Listed: lattice parameter c and mean nearest-neighbour distance of 21 crystals of the NiAs type. All values were calculated with r2SCAN in VASP 6.6.1.

| crystal | c (Å) | mean nearest-neighbour distance (Å) |
|---|---|---|
| MgO | 5.08 | 2.1095 |
| TiO | 5.78 | 2.1547 |
| CoAs | 4.98 | 2.3875 |
| RuAs | 5.57 | 2.5153 |
| IrAs | 5.46 | 2.5569 |
| PdSe | 5.79 | 2.6446 |
| RhSn | 5.74 | 2.6753 |
| IrSn | 5.64 | 2.7030 |
| GeS | 6.72 | 2.7287 |
| MgSe | 6.40 | 2.7351 |
| HgS | 6.65 | 2.7900 |
| TiTe | 7.19 | 2.7934 |
| PtPb | 5.52 | 2.8077 |
| PtBi | 5.54 | 2.8270 |
| AuSn | 5.58 | 2.8315 |
| ScTe | 6.89 | 2.9540 |
| TlSe | 7.39 | 3.0242 |
| SnSe | 7.49 | 3.0343 |
| LaP | 7.41 | 3.0621 |
| PbSe | 7.56 | 3.1078 |
| LaI | 9.77 | 3.3525 |

The mean nearest-neighbour distance of LaI, 3.3525 Å, is the largest mean nearest-neighbour distance in the table. At the other end stands MgO with 2.1095 Å. A larger mean nearest-neighbour distance tends to go with a larger lattice parameter c, though not in every case. Against the tendency, the lattice parameter c of PtPb is smaller than that of PdSe (5.52 Å against 5.79 Å), although PtPb has the larger mean nearest-neighbour distance (2.8077 Å against 2.6446 Å).